## A look at minimum optical phonon frequency and Debye temperature across crystals of space group Pmm2

This table lists minimum optical phonon frequency and Debye temperature for 8 crystals of space group Pmm2, all calculated with MACE-MPA-0 in MACE.

```
crystal     min. optical phonon at Γ (cm⁻¹)  elastic Debye temperature (K)
ScIn5N6                               58.69                         358.30
In3Au3Sb2                             10.38                         105.35
In3Cu3Sb2                             30.45                         156.24
AlGaIn2Sb4                            45.45                         208.49
AlCuRh2                               91.78                         395.27
TaAlCo5Ru                             89.04                         395.51
In3Ag3Sb2                             19.51                         127.06
NiCuAg4Sb2                            17.50                         165.22
```

The highest Debye temperature in the table belongs to TaAlCo5Ru, at 395.51 K, and the lowest to In3Au3Sb2, at 105.35 K. There's a general trend here: the higher the minimum optical phonon frequency, the higher the Debye temperature, more or less. One exception is In3Cu3Sb2 against NiCuAg4Sb2: In3Cu3Sb2 has the higher minimum optical phonon frequency (30.45 cm⁻¹ versus 17.50 cm⁻¹), but its Debye temperature is lower, 156.24 K versus 165.22 K. Debye temperature decreases step by step as one element moves down its group: In3Cu3Sb2 156.24 K, In3Ag3Sb2 127.06 K, In3Au3Sb2 105.35 K. If you split off the 5 crystals that contain antimony, their average Debye temperature is 152.47 K, compared with 383.03 K for the others.